## Table of minimum direct gap, electron affinity and ionisation energy for films that contain silicon

The table below lists minimum direct gap, electron affinity and ionisation energy for 8 films that contain silicon, calculated with PBE in VASP. Before these calculations, all structures were relaxed with PBEsol.

```
crystal         crystal structure             film  minimum direct gap (eV)  electron affinity (eV)  ionisation energy (eV)
Sc2Si2O7(110)                C2/m           10.2 Å                      4.3                    2.97                    7.23
Si2N2O(010)                Cmc2_1            8.3 Å                      3.1                    3.51                    6.54
Al2SiGeO7(010)                 Cm            7.8 Å                      3.0                    4.47                    7.38
SnSiO4(010)                  Cmmm           16.1 Å                      1.6                    5.60                    7.09
Si2Ge3Sn(100)               I-4m2  4.1 Å, H-capped                      1.4                    3.25                    4.67
Si2GeSn(11-20)                R3m  8.1 Å, H-capped                      1.1                    3.47                    4.57
Si4GeSn(010)                 Imm2  8.0 Å, H-capped                      0.9                    3.62                    4.48
Si2Sn(101)               I4_1/amd  8.0 Å, H-capped                      0.8                    3.71                    4.46
```

There is a tendency for minimum direct gap and ionisation energy to go up together, with some exceptions. Sc2Si2O7(110) and Al2SiGeO7(010) go against this tendency. Sc2Si2O7(110) has the larger minimum direct gap (4.3 eV against 3.0 eV), yet its ionisation energy is lower (7.23 eV against 7.38 eV).